Calculated net spin moment per atom and degree of spin polarisation near the Fermi level of crystals of space group R-3m

The following net spin moment per atom and degree of spin polarisation near the Fermi level of 15 crystals of space group R-3m come from calculations I ran in SIESTA with WC. I took the structures from an earlier relaxation at the PBE level.

```
crystal	net moment per atom (μB)	degree of spin polarisation (%)
CoPd	1.10	76.01
Fe4Ni2Pt	1.88	74.10
Fe4Ni2Cu	1.75	68.37
NiPd	0.51	79.54
Mn2GaAg4Sn	1.04	20.01
Mn2GaAg4Si	1.03	15.21
MnFe4Ni2	2.01	28.25
Fe4CoNi2	2.01	73.59
FePd	1.64	70.47
NiAgO2	0.21	67.35
AlInCo4Ru2	1.08	26.44
Mn2AlInCo4	1.04	50.32
Mn2GaAg4Pb	1.06	23.53
AlCo	0.35	40.43
MnPd	2.13	55.86
```

There is no evident tendency linking net spin moment per atom and degree of spin polarisation near the Fermi level among these entries.